MACE-MPA-0+D3(BJ) calculations in MACE 0.3.16 give the Debye temperature, elastic constant C11, mean nearest-neighbour distance and elastic constant C33 of the 9 crystals of space group P-3m1 listed here.

```
crystal       elastic Debye temperature (K)  C11 (GPa)  mean nearest-neighbour distance (Å)  C33 (GPa)
Cs2ScCoBr6                           134.16      24.86                               2.8694      30.25
CaMg2Bi2                             213.91      69.14                               2.9791      68.15
CaMg2Sb2                             284.34      81.81                               2.9067      73.60
BaHfSb2O8                            233.18     116.94                               1.9769      88.09
Mg3ZnSi2O8                           549.13     153.13                               1.7780     341.21
LaLuAl2O6                            460.22     192.86                               1.9406     267.59
LaYSc2O6                             493.36     219.44                               2.1136     211.00
Sc2GaInO6                            432.58     230.36                               2.0677     245.60
BaSr2ZrTi2O9                         599.20     304.37                               2.1478     286.18
```

- The mean nearest-neighbour distance is largest for CaMg2Bi2 and smallest for Mg3ZnSi2O8, at 2.9791 Å and 1.7780 Å.
- The elastic constant C33 mostly falls as the mean nearest-neighbour distance rises: a larger mean nearest-neighbour distance tends to mean a lower elastic constant C33.
- BaSr2ZrTi2O9 and BaHfSb2O8 run against this: BaSr2ZrTi2O9 has the larger mean nearest-neighbour distance (2.1478 Å against 1.9769 Å), yet its elastic constant C33 is higher (286.18 GPa against 88.09 GPa).
- Similar mean nearest-neighbour distance does not mean similar elastic constant C33: BaHfSb2O8 and LaLuAl2O6 have 1.9769 Å and 1.9406 Å, but 88.09 GPa and 267.59 GPa.